**Calculated values of change in volume per atom, maximum gap near the Fermi level and distance to the site's neighbours for a set of point defects in crystals that contain silicon**

Each row below is one of 9 point defects in crystals that contain silicon, with its change in volume per atom, maximum gap near the Fermi level and distance to the site's neighbours as calculated by VASP using r2SCAN.

```
crystal    crystal structure                      defect  change in volume (%)  max. gap near the Fermi level (eV)  mean distance to neighbours (Å)
Si3N4                  I-43d                     3.12% O                  0.38                               4.573                           1.8202
ScTaSi2O8              I-4m2  In-doped, cell of 36 atoms                  5.53                               3.927                           1.9557
MgSiN2                  R-3m  Li-doped, cell of 28 atoms                 -0.67                               5.292                           2.1633
BeSiAs2                I-42d  Se-doped, cell of 32 atoms                 -0.01                               1.076                           2.3853
Si5GeSn2               P-42m  Ga-doped, cell of 32 atoms                  0.02                               0.484                           2.4332
Si2Ge                   P3m1  Al-doped, cell of 24 atoms                  1.19                               0.625                           2.4342
Si5Ge                     Cm  As-doped, cell of 36 atoms                  0.29                               0.391                           2.4408
Si5Ge3                    Pm  As-doped, cell of 32 atoms                  0.11                               0.722                           2.4508
Si                   diamond                    1.85% Sb                  0.95                               0.774                           2.5590
```

The change in volume per atom spans from -0.67 % for Li-doped MgSiN2 up to 5.53 % for In-doped ScTaSi2O8. The maximum gap near the Fermi level does not follow the change in volume per atom in any obvious pattern within this set.